The table below lists the elastic constant C13 and band gap of 9 crystals of two elements, all calculated with PBE+D3(BJ) in VASP.

| crystal | structure | C13 (GPa) | band gap (eV) |
|---|---|---|---|
| PdPb2 | I4/mmm | 51.4 | 0.00 |
| InTe | P6_3/mmc | 10.7 | 0.25 |
| Sb2S3 | P-3m1 | 19.1 | 0.36 |
| In2S3 | P-3m1 | 16.5 | 0.52 |
| ZrS2 | P6_3mc | 10.7 | 0.80 |
| TaSe2 | P6_3/mmc | 10.1 | 0.00 |
| MoS2 | P6_3/mmc | 11.0 | 0.78 |
| MnCl2 | P4_2/nmc | 14.2 | 1.80 |
| CuCl2 | P4/mmm | -1.5 | 0.00 |

The elastic constant C13 is highest for PdPb2, at 51.4 GPa, and lowest for CuCl2, at -1.5 GPa. No clear connection between the band gap and the elastic constant C13 can be read from these values.